Calculated values of the band gap, minimum optical phonon frequency, volume per atom and maximum zone-centre phonon frequency without LO shift are given below for 6 crystals that contain oxygen. They were obtained with PBEsol, using VASP.

| crystal | structure | band gap (eV) | min. optical phonon at Γ (cm⁻¹) | volume per atom (Å³) | max. phonon at Γ, no LO shift (cm⁻¹) |
|---|---|---|---|---|---|
| YBO3 | cubic perovskite | 2.953 | -624.3 | 8.175 | 607 |
| NaVO2 | R-3m | 0.000 | 189.4 | 10.206 | 552 |
| CaMgC2O6 | R-3 | 5.028 | 150.8 | 10.624 | 1442 |
| PtO | P4_2/mmc | 0.000 | 135.8 | 12.712 | 643 |
| PrO2 | fluorite | 0.000 | 290.8 | 12.808 | 435 |
| BiSbO4 | C2/c | 2.700 | 56.3 | 13.056 | 745 |

A tendency is seen for the maximum zone-centre phonon frequency without LO shift to increase with the band gap: crystals with a larger band gap mostly show a higher maximum zone-centre phonon frequency without LO shift. Comparison of YBO3 with PtO shows a departure from this pattern. The band gap of YBO3 is larger (2.953 eV compared with 0.000 eV), whereas its maximum zone-centre phonon frequency without LO shift is lower (607 cm⁻¹ compared with 643 cm⁻¹). In the table, imaginary phonon frequencies are listed as negative values, and any such value indicates that the structure is not stable in the form considered.